# A table of lattice parameter b and lattice parameter a for crystals of space group Cmm2 that contain carbon

The table lists the lattice parameter b and lattice parameter a of 10 crystals of space group Cmm2 that contain carbon, calculated with PBE in VASP 6.6.1.

| crystal | b (Å) | a (Å) |
|---|---|---|
| TmFe2Co2C | 8.763 | 4.974 |
| Si3Ge2PbC2 | 8.055 | 6.302 |
| Zr3Ge2PbC2 | 8.642 | 6.896 |
| Zr3HfGe2C2 | 7.292 | 7.035 |
| Ti2Ta2CN | 7.260 | 7.069 |
| Zr3NbGe2C2 | 7.132 | 7.083 |
| Zn3Cd3Te2C2 | 8.326 | 7.234 |
| Zn3Cd3C2S2 | 8.174 | 7.382 |
| Zn3Cd3Se2C2 | 8.255 | 7.443 |
| Si5Sn2C | 7.817 | 7.650 |

The smallest lattice parameter a, 4.974 Å, belongs to TmFe2Co2C, and the largest, 7.650 Å, to Si5Sn2C. Between the lattice parameter b and the lattice parameter a of these crystals there is no clear connection.